For this report, 6 crystals of space group R3m that contain sulfur were studied. Their lattice parameter a and density, as calculated with PBEsol in the unnamed code, are shown in the table.

```
crystal   a (Å)  density (g/cm³)
HgS      4.1574            7.615
CdHgS2   4.1407            6.257
CdS      4.1229            4.855
MgZnS2   3.8818            3.067
ZnS      3.7832            4.209
CuCSN    3.7574            3.041
```

Looking at the density, the two ends of the range are HgS with 7.615 g/cm³ and CuCSN with 3.041 g/cm³. The density and the lattice parameter a seem to follow each other: in most cases, a crystal with a higher density also has a larger lattice parameter a. An exception is ZnS: its density is higher than that of MgZnS2 (4.209 g/cm³ against 3.067 g/cm³), yet its lattice parameter a is smaller (3.7832 Å against 3.8818 Å).